# Results for crystals with the Heusler structure that contain ruthenium: Fermi velocity, lattice parameter a and density of states near the Fermi level

The table below lists the Fermi velocity, lattice parameter a and density of states near the Fermi level of 8 crystals with the Heusler structure that contain ruthenium, all calculated with LDA in VASP.

```
crystal,mean Fermi velocity (×10⁵ m/s),a (Å),DOS within 0.2 eV of the Fermi level (states/eV per atom)
TaCuRu2,3.17,6.03,1.18
TiAlRu2,3.47,5.98,0.86
LiIn2Ru,6.59,6.37,0.48
AlNi2Ru,1.41,5.72,1.47
Al2RhRu,8.05,5.90,0.29
Co2RuSi,1.71,5.65,1.63
Al2CoRu,4.52,5.77,0.58
Al2NiRu,4.63,5.80,0.39
```

Broadly, where the Fermi velocity is higher, the density of states near the Fermi level is lower. Compare LiIn2Ru and Al2NiRu. LiIn2Ru has the higher Fermi velocity, 6.59 ×10⁵ m/s against 4.63 ×10⁵ m/s, yet the density of states near the Fermi level of LiIn2Ru, at 0.48 states/eV per atom, is higher than the 0.39 states/eV per atom of Al2NiRu. Looking at the density of states near the Fermi level, the largest value belongs to Co2RuSi (1.63 states/eV per atom) and the smallest to Al2RhRu (0.29 states/eV per atom).